Tabulated minimum direct gap and electron affinity of single layers

For 15 single layers, the minimum direct gap and electron affinity were calculated with rSCAN in GPAW. The values are collected in the following table.

| crystal | minimum direct gap (eV) | electron affinity (eV) |
|---|---|---|
| TiS2 | 0.635 | 5.830 |
| MoTe2 | 1.124 | 4.000 |
| Bi2Te3 | 1.451 | 4.465 |
| MoSe2 | 1.509 | 4.113 |
| MoS2 | 1.750 | 4.507 |
| AlBP2 | 2.033 | 3.619 |
| GaTe | 2.219 | 3.778 |
| CdH2O2 | 2.861 | 1.836 |
| ZnH2O2 | 2.874 | 1.213 |
| GaN | 2.903 | 3.148 |
| GaS | 3.114 | 3.759 |
| MgH2O2 | 4.062 | 0.813 |
| CaH2O2 | 4.454 | 0.848 |
| MgI2 | 4.693 | 2.567 |
| ZnCdCl4 | 4.809 | 3.452 |

In general, a larger minimum direct gap goes with a smaller electron affinity, although the trend is not strict. ZnCdCl4 and ZnH2O2 run against this tendency. ZnCdCl4 has the larger minimum direct gap of the two (4.809 eV and 2.874 eV), while its electron affinity is larger (3.452 eV and 1.213 eV). The largest electron affinity in the table belongs to TiS2 (5.830 eV), the smallest to MgH2O2 (0.813 eV).